**Computed minimum direct gaps for crystals of space group Pnma**

Calculations with PBE0@PBE in GPAW 26.7.0 have now been completed for 9 crystals of space group Pnma, and the table presents the resulting minimum direct gaps. Prior to these calculations, the crystal structures had been relaxed with PBE. Unlike the other columns, the mean atomic mass was not calculated but derived from the formula.

\begin{tabular}{lrr}
\hline
crystal & minimum direct gap (eV) & mean atomic mass (u) \\
\hline
SrI2 & 5.48 & 113.81 \\
CsPbI3 & 3.98 & 144.16 \\
CsPbBr3 & 4.59 & 115.96 \\
CsSrBr3 & 6.44 & 92.05 \\
PbF2 & 6.62 & 81.73 \\
CdF2 & 5.65 & 50.14 \\
BaI2 & 5.21 & 130.38 \\
CsPbCl3 & 5.24 & 89.29 \\
YF3 & 10.89 & 36.48 \\
\hline
\end{tabular}

At the upper end of the range, YF3 reaches a minimum direct gap of 10.89 eV. At the lower end stands CsPbI3, with 3.98 eV. Crystals with a higher mean atomic mass tend to have a smaller minimum direct gap, although the relation is not strict.

This does not hold for SrI2 and CsPbCl3. The mean atomic mass is 113.81 u for SrI2 and 89.29 u for CsPbCl3, while the minimum direct gap is 5.48 eV and 5.24 eV, so the minimum direct gap of SrI2 is larger. The minimum direct gap decreases steadily along the series CsPbCl3 5.24 eV, CsPbBr3 4.59 eV, CsPbI3 3.98 eV, in which one element is replaced by the next heavier member of its group.